## Calculated Debye temperature, volume per atom and elastic constant C33 of crystals of space group P3m1

Using SevenNet 0.13.0 at the SevenNet-0 level, the Debye temperature, volume per atom and elastic constant C33 were obtained for 17 crystals of space group P3m1. They are listed below. Unlike the other columns, the mean atomic mass comes directly from the formula. Calculations of this kind do not show whether all of these crystals can be made, and some exist only on paper.

```
crystal     mean atomic mass (u)  elastic Debye temperature (K)  volume per atom (Å³)  C33 (GPa)
AgPt2Ru                   149.78                            205                 15.73     263.61
CoNiPt                    104.24                            339                 12.72     402.68
In3SbAs2                  102.68                            167                 31.91      65.08
CuAg2Sn                    99.50                            152                 18.72     122.71
TaWCN                      97.70                            373                 10.93     559.18
CdHgS2                     94.28                            163                 26.75      78.41
Co2RhMo                    79.18                            280                 13.06     279.02
Al2CuPt                    78.15                            216                 15.06     158.77
Zn3HgSe2S2                 77.35                            223                 23.60     100.15
Ga3CoCu                    66.33                            257                 14.47     198.08
Mg3HgSe2S2                 61.95                            222                 26.07      84.43
MnCo2Ni                    57.87                            460                 10.58     446.78
MnFe2Co                    56.39                            472                 10.73     398.02
AlGa3In2P6                 54.30                            316                 22.59     122.00
Mg3HgS4                    50.22                            266                 24.08      75.22
ZrTiMoN3                   46.18                            433                 10.61     308.24
ScAlInN3                   38.13                            523                 11.08     365.11
```

The highest elastic constant C33 belongs to TaWCN (559.18 GPa) and the lowest to In3SbAs2 (65.08 GPa). The volume per atom tends to fall as the elastic constant C33 rises.

The tendency does not hold for CoNiPt and ZrTiMoN3. Although CoNiPt has the higher elastic constant C33 of the two (402.68 GPa, 308.24 GPa), its volume per atom of 12.72 Å³ is larger than the 10.61 Å³ of ZrTiMoN3. Averaged over the 3 crystals that contain nitrogen, the elastic constant C33 is 410.84 GPa, against 199.64 GPa for the rest.